# Crystals that contain tin and their density and mean nearest-neighbour distance

We calculated the density and mean nearest-neighbour distance of 12 crystals that contain tin with PET-OMat-S in UPET 0.3.1. The results are collected in the table below. The mean atomic mass in the table is not a result of the calculations. It follows directly from the chemical formula.

```
crystal	density (g/cm³)	mean atomic mass (u)	mean nearest-neighbour distance (Å)
Ca2Sn5Pb (Pmmm)	6.587	110.11	3.352
GeSn2Pb (P3m1)	6.127	129.31	2.770
IrSn (NiAs type)	12.965	155.47	2.722
GeSn (P-3m1)	5.228	95.67	2.668
ZrCo6Si2Sn4 (P-6m2)	8.399	75.06	2.570
MgSnTeC (R3m)	4.999	70.66	2.352
Si3Ge4SnPbC (Cm)	5.353	71.27	2.302
ZrSnPb2O6 (Amm2)	8.145	72.03	2.122
ZnSnN2 (Pm)	6.286	53.03	2.059
SiGeSn3C3 (P3m1)	5.780	61.61	2.052
CaSnF6 (R-3)	3.079	34.10	2.035
NiSnP2O8 (C2/m)	4.353	30.61	1.621
```

In general, the mean atomic mass is higher where the mean nearest-neighbour distance is larger, although there are exceptions. Compare Ca2Sn5Pb and IrSn. Ca2Sn5Pb has the larger mean nearest-neighbour distance, 3.352 Å against 2.722 Å. Its mean atomic mass, however, is lower: 110.11 u against 155.47 u. Ca2Sn5Pb has the largest mean nearest-neighbour distance, 3.352 Å. NiSnP2O8 has the smallest, 1.621 Å.